The table below gives the mean nearest-neighbour distance and density of 9 crystals that contain iridium. All values were obtained from PBE calculations carried out in ABINIT.

| crystal | mean nearest-neighbour distance (Å) | density (g/cm³) |
|---|---|---|
| LaIr2Si2 (I4/mmm) | 2.59 | 10.8 |
| AlCoAgIr (F-43m) | 2.64 | 11.3 |
| Al3RhIr2 (P4/mmm) | 2.60 | 11.5 |
| AlIr (CsCl type) | 2.61 | 13.3 |
| NiIrRu2 (P-6m2) | 2.60 | 14.0 |
| Pd3Ir (Cu3Au type) | 2.77 | 14.2 |
| TiZnIr2 (Heusler) | 2.65 | 14.4 |
| AgIr (WC type) | 2.75 | 15.6 |
| CuIr (P4/mmm) | 2.66 | 15.8 |

The mean nearest-neighbour distance and the density broadly increase together across the table. The comparison of AlCoAgIr with NiIrRu2 runs counter to this trend. Although AlCoAgIr has the larger mean nearest-neighbour distance of the two (2.64 Å against 2.60 Å), its density is lower (11.3 g/cm³ against 14.0 g/cm³). Another departure from the tendency concerns Pd3Ir and CuIr, with mean nearest-neighbour distance values of 2.77 Å and 2.66 Å and density values of 14.2 g/cm³ and 15.8 g/cm³, respectively, so that the larger mean nearest-neighbour distance is here accompanied by the lower density.